Maximum zone-centre phonon frequency without LO shift, density and minimum optical phonon frequency of crystals of space group R-3m

For 13 crystals of space group R-3m, the maximum zone-centre phonon frequency without LO shift, density and minimum optical phonon frequency given below were calculated with optB88-vdW using CP2K.

\begin{tabular}{lrrr}
\hline
crystal & max. phonon at Γ, no LO shift (cm⁻¹) & density (g/cm³) & min. optical phonon at Γ (cm⁻¹) \\
\hline
LaTlTe2 & 135.8 & 6.43 & 42 \\
As2Te2Se & 211.4 & 5.73 & 51 \\
HgPbTe2 & 99.6 & 8.32 & 36 \\
LiCoO2 & 575.5 & 4.98 & 244 \\
SrHg2As2 & 148.7 & 7.48 & 32 \\
GeSnN2 & 423.1 & 6.66 & -160 \\
Bi2S3 & 252.9 & 6.34 & 42 \\
In2Te3 & 139.2 & 6.26 & -30 \\
AlIn & 176.7 & 5.06 & 38 \\
CuScO2 & 677.7 & 4.50 & 113 \\
LaTlS2 & 240.3 & 5.72 & 42 \\
SnS2 & 331.7 & 4.27 & 26 \\
AlCuO2 & 727.9 & 4.97 & 159 \\
\hline
\end{tabular}

The density broadly runs against the maximum zone-centre phonon frequency without LO shift: crystals whose maximum zone-centre phonon frequency without LO shift is higher mostly have a lower density. GeSnN2 departs from this: its maximum zone-centre phonon frequency without LO shift is higher than that of AlIn (423.1 cm⁻¹ against 176.7 cm⁻¹), yet its density is higher (6.66 g/cm³ against 5.06 g/cm³). The mean density is 4.82 g/cm³ for the 3 crystals that contain oxygen and 6.23 g/cm³ for the remainder. The density ranges from 4.27 g/cm³ for SnS2 to 8.32 g/cm³ for HgPbTe2. By convention, the table gives imaginary phonon frequencies as negative numbers, and a structure showing one is unstable in this form.